Below are the electron affinity and ionisation energy of 8 films that contain zinc. All values were calculated with HSE06@PBE using GPAW 26.7.0. The crystal structures were relaxed beforehand with LDA.

| crystal | crystal structure | film | electron affinity (eV) | ionisation energy (eV) |
|---|---|---|---|---|
| Zn2TeSe(11-20) | P3m1 | 4.1 Å | 2.7 | 6.34 |
| MgZn2S3(010) | Cc | 17.2 Å | 2.9 | 6.84 |
| Zn4SeS3(11-20) | P3m1 | 5.7 Å | 3.0 | 6.83 |
| Zn2GeS4(101) | I-42m | 9.3 Å | 3.2 | 6.96 |
| Zn3SeS2(010) | Cc | 17.2 Å | 3.2 | 6.60 |
| Mg2ZnO3(10-10) | P-3m1 | 5.1 Å | 3.5 | 7.18 |
| MgZn3O4(11-20) | P3m1 | 6.4 Å | 3.7 | 7.30 |
| MgZnF4(100) | Cmmm | 9.7 Å | 3.8 | 10.64 |

None of the other crystals reaches the electron affinity of MgZnF4(100), which is 3.8 eV, and none goes below that of Zn2TeSe(11-20), which is 2.7 eV. Where the ionisation energy is higher, the electron affinity is usually larger too. Compare MgZn2S3(010) with Zn3SeS2(010). The ionisation energy is higher for MgZn2S3(010) (6.84 eV against 6.60 eV), but the electron affinity of MgZn2S3(010) is smaller (2.9 eV against 3.2 eV). Splitting the table, we find a mean electron affinity of 3.0 eV for the 3 crystals that contain selenium and 3.4 eV for the others.